### Density of states near the Fermi level, formation energy and mean nearest-neighbour distance of crystals that contain aluminium

I ran rev-vdW-DF2 calculations in Quantum ESPRESSO 7.5 for 9 crystals that contain aluminium, and the table gives the resulting density of states near the Fermi level, formation energy and mean nearest-neighbour distance. The mean atomic mass was derived from the formula rather than from the runs.

```
crystal,structure,DOS within 0.2 eV of the Fermi level (states/eV per atom),formation energy (eV/atom),mean nearest-neighbour distance (Å),mean atomic mass (u)
Al2CuSnS5,P3m1,0.319,-0.77,2.4502,44.1
Al2CuPbS5,P3m1,0.490,-0.75,2.4689,53.9
Al3AsSeS2,Cm,0.400,-0.42,2.3376,42.7
Al2PN,P-3m1,0.302,-0.37,2.2164,24.7
AlPd3Pb2I2,Imm2,0.330,-0.32,2.7810,126.8
AlPN2,Pmma,0.254,-0.20,1.7472,21.5
AlAuAsCl,P3m1,0.412,-0.12,2.5163,83.6
AlInB2N4,P3m1,0.058,-0.04,1.7413,27.4
Al4GeC2,R3m,0.272,0.09,2.1368,29.2
```

The lowest density of states near the Fermi level belonged to AlInB2N4 (0.058 states/eV per atom) and the highest density of states near the Fermi level to Al2CuPbS5 (0.490 states/eV per atom). There was a general tendency for a higher density of states near the Fermi level to go with a larger mean nearest-neighbour distance. This did not hold for Al2CuPbS5 compared with AlPd3Pb2I2. With a higher density of states near the Fermi level of 0.490 states/eV per atom against 0.330 states/eV per atom, Al2CuPbS5 still had a smaller mean nearest-neighbour distance, 2.4689 Å against 2.7810 Å.